Results for sheets that contain oxygen: minimum direct gap and electron affinity

In VASP, we ran HSEsol calculations on 6 sheets that contain oxygen. The table holds the resulting minimum direct gap and electron affinity. Note the two steps: the structures were relaxed with PBE+D3(BJ), and the properties were calculated afterwards with a different method.

```
crystal                          form  minimum direct gap (eV)  electron affinity (eV)
SnO2      parallel, O over a deeper O                      4.1                   5.844
V2O5                         2 layers                      3.1                   7.097
NiO2                         2 layers                      2.8                   7.061
Hg6Si2O7                     2 layers                      2.7                   3.919
Sb2Te2O                  single layer                      1.5                   3.667
Bi2S2O                       2 layers                      0.9                   4.517
```

The minimum direct gap ranges from 0.9 eV for Bi2S2O to 4.1 eV for SnO2. If you compare the minimum direct gap and the electron affinity column, you will see that a larger minimum direct gap mostly goes with a larger electron affinity. SnO2 and V2O5 go against this tendency. The minimum direct gap is 4.1 eV for SnO2 and 3.1 eV for V2O5, so it is larger for SnO2, but the electron affinity of SnO2 is smaller: 5.844 eV compared with 7.097 eV.